For 16 point defects in crystals that contain aluminium, the maximum shift of a host atom and defect formation energy were calculated with PET-MAD-S 1.6, using UPET, and are collected in the table that follows.

```
crystal,crystal structure,defect,max. shift of a host atom (Å),defect formation energy (eV)
AlGaSbAs,R3m,"Al interstitial, cell of 29 atoms",2.424,1.9
Al5InAs6,P-3m1,"F interstitial, cell of 37 atoms",2.029,-2.8
Al,hcp,"Al interstitial, cell of 49 atoms",1.370,2.8
Al6As5P,Cm,"As vacancy (site 3 of 5), cell of 23 atoms",0.529,4.1
AlGa3As2N2,Cmm2,"Al vacancy, cell of 31 atoms",0.458,2.7
Al4Ag3,I4/mmm,"N interstitial, cell of 36 atoms",0.364,0.0
GaAlSb2,Cm,"Ga vacancy, −1% biaxial strain in the (11-20) plane, cell of 31 atoms",0.315,2.5
AlInSbAs,R3m,"H interstitial, cell of 29 atoms",0.301,0.6
Al3PN2,P3m1,"H interstitial, cell of 25 atoms",0.173,0.9
Zr2Al4C5,R-3m,"C vacancy (next to 3 Al and 3 Zr), cell of 32 atoms",0.117,1.1
AlCuRu,Fmmm,"Cu vacancy, cell of 23 atoms",0.104,0.7
Al3Pt2,P-3m1,"Pt vacancy, cell of 29 atoms",0.086,0.6
Ti2TaAl5,P4/mmm,"Ta-on-Ti antisite (next to 12 Al), cell of 32 atoms",0.053,0.7
Al2RhRu,Pm,"Rh vacancy (site 1 of 3), cell of 23 atoms",0.048,2.8
Al2GaAs3,C2/m,"As-on-Ga antisite, cell of 30 atoms",0.047,0.5
La2Al2I,P6_3/mmc,"La vacancy, cell of 39 atoms",0.045,2.3
```

The maximum shift of a host atom is largest for the Al interstitial in AlGaSbAs, which reaches 2.424 Å, and smallest for the La vacancy in La2Al2I, which has 0.045 Å. No clear tendency links the defect formation energy with the maximum shift of a host atom in this set of crystals. Grouping the table, we obtain a mean maximum shift of a host atom of 0.965 Å for the 6 crystals that contain arsenic and of 0.268 Å for all others. The energies quoted are those of neutral defects, for atoms exchanged with the pure elements.